### Formation energy, density and volume per atom in a set of crystals that contain barium

Here I report calculated formation energy, density and volume per atom for 7 crystals that contain barium. All values come from PBE calculations carried out in VASP 6.6.1.

| crystal | structure | formation energy (eV/atom) | density (g/cm³) | volume per atom (Å³) |
|---|---|---|---|---|
| BaSrHf2O6 | Cmcm | -3.397 | 7.8 | 14.3 |
| Ba2LaTaO6 | P4/mmm | -2.853 | 6.7 | 17.0 |
| BaLaSn2O6 | R32 | -2.237 | 6.7 | 15.1 |
| BaCoSnTe4 | I-4 | -0.432 | 5.4 | 36.1 |
| BaCu | CsCl type | 0.076 | 5.3 | 31.5 |
| BaZn2Si2 | Imm2 | -0.212 | 5.1 | 21.1 |
| BaSr7Zn4S12 | Pm | -1.659 | 3.9 | 24.5 |

In general, the volume per atom is larger where the formation energy is higher, although the trend is not strict. An exception is found for BaLaSn2O6 and Ba2LaTaO6: the formation energy of BaLaSn2O6 is higher (-2.237 eV/atom against -2.853 eV/atom), yet its volume per atom is smaller (15.1 Å³ against 17.0 Å³). Among the crystals, 3 contain oxygen. Their mean formation energy is -2.829 eV/atom, compared with -0.557 eV/atom for the others. In terms of formation energy, BaCu (0.076 eV/atom) and BaSrHf2O6 (-3.397 eV/atom) mark the two ends of the set.